Results for crystals that contain silicon: density of states near the Fermi level and Fermi velocity

For 17 crystals that contain silicon, the table reports the density of states near the Fermi level and Fermi velocity as calculated with WC in FLEUR MaX-R8.1. The geometries rest on a prior relaxation with PBE, a different method from the one used for the values.

```
crystal,structure,DOS within 0.2 eV of the Fermi level (states/eV per atom),mean Fermi velocity (×10⁵ m/s)
Ni2RuSi,Heusler,1.20,1.718
Fe3Si,Fm-3m,0.81,2.334
CoRuSiGe,P4mm,0.72,2.355
CoPtSiGe,Pmm2,0.59,2.995
MoSiC2,P-4m2,0.69,3.820
FeSi2,fluorite,0.89,4.057
TiSi,Cmmm,0.57,4.163
Ni2Si,antifluorite,0.71,4.316
TiRuSi2,P4/mmm,0.60,4.405
TiNbSiGe,Pmmm,0.61,4.589
Si2GeC,P3m1,0.25,4.984
RuSi2,fluorite,0.77,5.385
SiGe2Pb,R3m,0.16,6.181
PdPtSi,half-Heusler,0.48,6.284
MgSiSb2,R-3m,0.55,6.947
SiTeH2,P4/mmm,0.34,8.902
Pt2Si,I4/mmm,0.25,10.431
```

The table places Ni2RuSi at the top in density of states near the Fermi level with 1.20 states/eV per atom and SiGe2Pb at the bottom with 0.16 states/eV per atom. In most pairs of crystals, the one with the higher Fermi velocity has the lower density of states near the Fermi level. Against the trend, the density of states near the Fermi level of RuSi2 is higher than that of CoPtSiGe, 0.77 states/eV per atom against 0.59 states/eV per atom, although its Fermi velocity is higher, 5.385 ×10⁵ m/s against 2.995 ×10⁵ m/s. Another exception appears with Si2GeC and MgSiSb2. Although MgSiSb2 has the higher Fermi velocity, 6.947 ×10⁵ m/s compared with 4.984 ×10⁵ m/s for Si2GeC, its density of states near the Fermi level of 0.55 states/eV per atom is higher than that of Si2GeC, which is 0.25 states/eV per atom. A mean density of states near the Fermi level of 0.82 states/eV per atom holds for the 4 crystals that contain ruthenium, against 0.53 states/eV per atom for the rest.